## Crystals of three elements: mean nearest-neighbour distance and maximum zone-centre phonon frequency without LO shift

UPET calculations at the PET-OMat-S level gave the mean nearest-neighbour distance and maximum zone-centre phonon frequency without LO shift of the 9 crystals of three elements listed here.

```
crystal          structure  mean nearest-neighbour distance (Å)  max. phonon at Γ, no LO shift (cm⁻¹)
HfWO5               Pmc2_1                                1.869                                968.12
ScCoO3                R-3c                                1.935                                709.42
MnWB2                 Amm2                                2.039                                732.49
FeCo3B2               Fmm2                                2.125                                530.54
ZrTi2N3              P-3m1                                2.170                                552.56
HfNb3N4               R-3m                                2.225                                520.73
HfGeN2              P4/mmm                                2.245                                502.21
BaSnO3    cubic perovskite                                2.268                                566.74
In3Cu2Sn              Amm2                                2.858                                165.68
```

The mean nearest-neighbour distance is largest for In3Cu2Sn (2.858 Å) and smallest for HfWO5 (1.869 Å). The maximum zone-centre phonon frequency without LO shift tends to be lower where the mean nearest-neighbour distance is larger. One exception: BaSnO3 has a larger mean nearest-neighbour distance than FeCo3B2 (2.268 Å against 2.125 Å), while its maximum zone-centre phonon frequency without LO shift is higher (566.74 cm⁻¹ against 530.54 cm⁻¹).